# Density of states near the Fermi level and phonon-limited resistivity at 300 K of crystals that contain carbon

Here we compare 15 crystals that contain carbon. For each, the table gives the density of states near the Fermi level and phonon-limited resistivity at 300 K. These were calculated with PBEsol, using the unnamed plane-wave code.

```
crystal            DOS within 0.2 eV of the Fermi level (states/eV per atom)  resistivity from phonons at 300 K (μΩ cm)
HfTiC2 (P4/mmm)                                                         0.15                                      17.51
ZrTi3C4 (Cmmm)                                                          0.15                                      15.69
ZrTiC2 (P4/mmm)                                                         0.16                                      20.80
Zr2HfC2N (P3m1)                                                         0.17                                      11.23
Hf2CN (R-3m)                                                            0.22                                      10.15
Ta2C (CdI2 type)                                                        0.23                                      14.82
TaMo2CN2 (P3m1)                                                         0.32                                      29.66
TiAlWC (P-3m1)                                                          0.34                                      19.23
HfMoCO (P3m1)                                                           0.38                                      60.68
TaMoAsC (P3m1)                                                          0.38                                      55.57
WMoC (I-4m2)                                                            0.41                                      21.59
Nb2GaC (P6_3/mmc)                                                       0.42                                      21.08
TiAlMoC (P6_3mc)                                                        0.43                                      24.04
GaMo2C (P6_3/mmc)                                                       0.56                                      26.06
ZrV2C (Cmcm)                                                            0.74                                      34.03
```

The highest phonon-limited resistivity at 300 K in the table is that of HfMoCO. The lowest is that of Hf2CN. A higher phonon-limited resistivity at 300 K usually means a higher density of states near the Fermi level in this table. The link is a tendency, not an exact one. One exception is TaMo2CN2 against Nb2GaC. TaMo2CN2 has the higher phonon-limited resistivity at 300 K (29.66 μΩ cm against 21.08 μΩ cm). Yet its density of states near the Fermi level is lower: 0.32 states/eV per atom against 0.42 states/eV per atom. ZrTiC2 and Nb2GaC have nearly the same phonon-limited resistivity at 300 K: 20.80 μΩ cm and 21.08 μΩ cm. Their density of states near the Fermi level differs clearly: 0.16 states/eV per atom against 0.42 states/eV per atom. Consider the 6 crystals that contain molybdenum. Their phonon-limited resistivity at 300 K averages 36.27 μΩ cm. For all other crystals, the average is 18.28 μΩ cm.